Point defects in crystals that contain nitrogen with their computed distance to the site's neighbours, density of states near the Fermi level and change in volume per atom

For 9 point defects in crystals that contain nitrogen, the table gives the distance to the site's neighbours, density of states near the Fermi level and change in volume per atom. These are calculated values, obtained with PBE in Quantum ESPRESSO 7.5.

```
crystal    crystal structure                                                               defect  mean distance to neighbours (Å)  DOS within 0.4 eV of the Fermi level (states/eV per atom)  change in volume (%)
Zr2HfTiN4               Pmm2                                                             12.5% Bi                           2.3674                                                       0.35                  2.70
NbN                  WC type  O-doped, +1.5% biaxial strain in the (0001) plane, cell of 36 atoms                           2.2737                                                       0.11                  0.16
ZrN                rock salt                                                                25% P                           2.3999                                                       0.39                 14.06
Ti2NbCN2                P3m1                                           Se-doped, cell of 24 atoms                           2.4609                                                       0.44                  5.87
TaN                 P6_3/mmc                                           Mn-doped, cell of 32 atoms                           2.2526                                                       0.29                 -0.90
Ga4P3N                 P-43m                                           Se-doped, cell of 32 atoms                           2.6042                                                       0.08                  4.68
Ti2AlN              P6_3/mmc                                           Pb-doped, cell of 32 atoms                           2.9534                                                       0.46                  1.60
Hf3TiN4                 R-3m                                                              6.25% C                           2.2545                                                       0.33                  0.49
Ti4C3N                  R-3m                                            S-doped, cell of 32 atoms                           2.3362                                                       0.24                  3.44
```

There is a general tendency for a larger distance to the site's neighbours to go with a larger change in volume per atom. Do not expect it to hold for every pair. Pb-doped Ti2AlN runs against this trend. Its distance to the site's neighbours is larger than that of ZrN with 25% P (2.9534 Å against 2.3999 Å), yet its change in volume per atom is smaller (1.60 % against 14.06 %). At 2.9534 Å, Pb-doped Ti2AlN tops the table in distance to the site's neighbours, while Mn-doped TaN sits at the bottom with 2.2526 Å.